## Crystals of two elements and their calculated band gaps

I ran LDA calculations in FLEUR for 11 crystals of two elements, and the table gives the resulting band gaps. The crystal structures had been relaxed with rVV10 before these calculations. Note that the mean atomic mass column comes from the chemical formula, not from the calculations.

| crystal | band gap (eV) | mean atomic mass (u) |
|---|---|---|
| PbCl2 (P6_3mc) | 3.333 | 92.70 |
| SnO (Pmn2_1) | 1.405 | 67.35 |
| MoS2 (R3m) | 0.801 | 53.36 |
| MoTe2 (R3m) | 0.720 | 117.05 |
| BP (P-6m2) | 0.642 | 20.89 |
| GeTe (R3m) | 0.592 | 100.11 |
| IrTe2 (CdI2 type) | 0.000 | 149.14 |
| AuO2 (Cmcm) | 0.000 | 76.32 |
| ZrSe2 (P6_3/mmc) | 0.000 | 83.06 |
| GeTe (zinc blende) | 0.000 | 100.11 |
| MnCl2 (P4/mmm) | 0.000 | 41.95 |

The mean atomic mass does not follow the band gap in any recognisable pattern here.

Measured band gaps are generally larger than those obtained with LDA.